For 10 crystals of the Cu3Au type, we calculate the volume per atom and density with PET-OMat-S, running the calculations in UPET 0.3.1, and collect the results in the table below. The mean atomic mass does not come from the calculations. It follows directly from the chemical formula.

```
crystal  mean atomic mass (u)  volume per atom (Å³)  density (g/cm³)
Cu3Pd                   74.26                12.767            9.659
V3Ag                    65.17                14.496            7.465
CuAg3                   96.79                16.376            9.815
Pd3Sn                  109.49                16.476           11.036
LiAg3                   82.64                17.048            8.049
Ag3Pd                  107.51                17.100           10.440
Au3Pd                  174.33                17.205           16.826
CdAg3                  109.00                18.570            9.747
LaTl3                  188.01                29.518           10.577
Ca3Pb                   81.86                33.029            4.115
```

No crystal here has a density above that of Au3Pd, 16.826 g/cm³, and none falls below that of Ca3Pb, 4.115 g/cm³. Crystals with a higher density mostly have a higher mean atomic mass as well. With a density of 9.659 g/cm³, Cu3Pd outranks LiAg3 at 8.049 g/cm³. Its mean atomic mass, however, comes out lower: 74.26 u for Cu3Pd against 82.64 u for LiAg3. The heavier atoms of LiAg3 would by themselves raise its density, but they take up more room: 17.048 Å³ per atom against 12.767 Å³ in Cu3Pd. Since density is mean atomic mass over volume per atom, the larger volume makes LiAg3 the less dense of the two. With a density of 10.440 g/cm³ against 10.577 g/cm³, Ag3Pd and LaTl3 look alike, yet their mean atomic masses differ clearly: 107.51 u for Ag3Pd, 188.01 u for LaTl3.